### Ionisation energy and band gap of films that contain antimony

The ionisation energy and band gap were calculated for 12 films that contain antimony. The method is HSE06. The program is VASP. The geometries used here were relaxed with another method, PBEsol.

| crystal | crystal structure | film | ionisation energy (eV) | band gap (eV) |
|---|---|---|---|---|
| Al3SbAs2(100) | Imm2 | 4.1 Å | 5.9 | 2.5 |
| Al3GaSb4(11-20) | R3m | 4.4 Å | 5.5 | 1.9 |
| Al5Sb3P2(11-20) | – | 11 Å, P at the surface | 5.8 | 1.9 |
| Al2GaSbAs2(11-20) | P3m1 | 8.3 Å | 5.4 | 1.5 |
| InSb(10-10) | wurtzite | 8.0 Å | 4.9 | 1.3 |
| GaInSbAs(11-20) | R3m | 10.8 Å | 5.1 | 1.2 |
| GaSb(110) | zinc blende | 10.8 Å | 4.9 | 1.1 |
| GeSnSb2Te5(010) | Cm | 12.2 Å | 4.8 | 0.9 |
| Ga2InSb2P(010) | Imm2 | 4.3 Å | 4.9 | 0.9 |
| Na6BiSb(11-20) | P-6m2 | 10.7 Å | 3.7 | 0.8 |
| AlIn2Sb2As(11-20) | P3m1 | 6.6 Å | 5.2 | 0.7 |
| AlIn2SbAs2(010) | Imm2 | 6.5 Å | 5.0 | 0.5 |

The band gap and the ionisation energy tend to rise together. A larger band gap mostly goes with a higher ionisation energy. The tendency does not hold for InSb(10-10) and AlIn2Sb2As(11-20). The band gap of InSb(10-10) is larger (1.3 eV, against 0.7 eV for AlIn2Sb2As(11-20)). Its ionisation energy is lower (4.9 eV, against 5.2 eV).